# Calculated density, band gap and volume per atom of crystals that contain fluorine

We calculated the density, band gap and volume per atom of 10 crystals that contain fluorine with PBEsol, using Quantum ESPRESSO, and collected the results in the table below. The mean atomic mass column is derived from the formula alone and is not part of the computed results.

```
crystal,structure,density (g/cm³),band gap (eV),volume per atom (Å³),mean atomic mass (u)
AgF,P6_3/mmc,6.00,0.000,17.6,63.43
KSbF6,Fm-3m,2.45,5.317,23.3,34.36
Cs2SBrF6,Fm-3m,3.84,0.000,21.2,49.18
Tl4AsF,R-3m,9.88,0.000,25.5,151.91
LiGaPdF6,P-31c,4.82,0.000,11.4,33.01
VMnCuF6,P4_2nm,4.29,0.000,12.2,31.49
Na3Li2F5,I4/mmm,2.69,6.330,11.0,17.78
LiCu2F4,spinel,4.44,0.000,11.2,30.00
LiVF4,I4_1/a,3.91,1.052,9.5,22.31
PdF3,R-3c,5.09,0.000,13.3,40.85
```

- The volume per atom is largest for Tl4AsF (25.5 Å³) and smallest for LiVF4 (9.5 Å³).
- On the whole, the volume per atom goes up with the mean atomic mass: where the mean atomic mass is higher, the volume per atom is mostly larger too.
- The trend does not hold for AgF and KSbF6. The mean atomic mass is 63.43 u for AgF and 34.36 u for KSbF6, while the volume per atom is 17.6 Å³ for AgF, which is smaller than the 23.3 Å³ of KSbF6.
- On average, the volume per atom is 10.8 Å³ for the 4 crystals that contain lithium and 18.9 Å³ for all others.

Keep in mind that PBEsol usually gives band gaps smaller than those measured.